Crystals that contain sodium: band gap and maximum atomic spin moment

This entry collects band gap and maximum atomic spin moment of 8 crystals that contain sodium. We calculated everything with r2SCAN+rVV10, using VASP 6.6.1. All geometries had been relaxed with PBEsol before this step. The column for mean atomic mass is just taken from the formula, no calculation involved.

```
crystal    structure  mean atomic mass (u)  band gap (eV)  max. spin moment of an atom (μB)
NaTiO2          R-3m                 25.71           0.00                             0.524
Na4IrRuO6         C2                 40.10           0.37                             1.674
NaPrS2          R-3m                 57.01           0.00                             1.892
Na2FeO3       Cmc2_1                 24.97           0.69                             3.016
NaCrS2          R-3m                 34.78           1.74                             3.038
NaMnO2           P-1                 27.48           1.97                             3.630
NaLiMn3O6         C2                 26.43           0.64                             3.656
Na2MnF4       I4/mmm                 25.27           2.01                             4.559
```

Splitting the table: the 3 crystals that contain manganese average 1.54 eV in band gap, the rest 0.56 eV. In most cases the crystal with the larger band gap also has the larger maximum atomic spin moment. Compare NaCrS2 with NaLiMn3O6: band gap is 1.74 eV and 0.64 eV, maximum atomic spin moment is 3.038 μB and 3.656 μB. So NaCrS2 has the larger band gap but the smaller maximum atomic spin moment.